Calculated mean nearest-neighbour distance, density and formation energy of crystals of space group I4/mcm

The mean nearest-neighbour distance, density and formation energy of 8 crystals of space group I4/mcm were calculated with UPET at the PET-OMat-S level and are collected in the table.

<table>
<tr><th>crystal</th><th>mean nearest-neighbour distance (Å)</th><th>density (g/cm³)</th><th>formation energy (eV/atom)</th></tr>
<tr><td>W2Ge</td><td>2.59</td><td>15.611</td><td>0.34</td></tr>
<tr><td>Ta5Si3</td><td>2.56</td><td>12.804</td><td>-0.61</td></tr>
<tr><td>Ni2Ir</td><td>2.40</td><td>12.717</td><td>0.37</td></tr>
<tr><td>Pd2B</td><td>2.34</td><td>10.335</td><td>-0.09</td></tr>
<tr><td>In2Ni</td><td>2.73</td><td>8.382</td><td>-0.12</td></tr>
<tr><td>Zr5Si3</td><td>2.70</td><td>5.847</td><td>-0.81</td></tr>
<tr><td>Sr5Si3</td><td>3.10</td><td>3.333</td><td>-0.40</td></tr>
<tr><td>Ca5Si3</td><td>2.93</td><td>2.188</td><td>-0.49</td></tr>
</table>

In most cases a crystal with a larger mean nearest-neighbour distance has a lower density. Compare W2Ge and Pd2B: 2.59 Å against 2.34 Å for the mean nearest-neighbour distance, but 15.611 g/cm³ against 10.335 g/cm³ for the density, so the density of W2Ge is higher despite its larger mean nearest-neighbour distance. At the top end, Sr5Si3 reaches a mean nearest-neighbour distance of 3.10 Å, and at the bottom end Pd2B has 2.34 Å.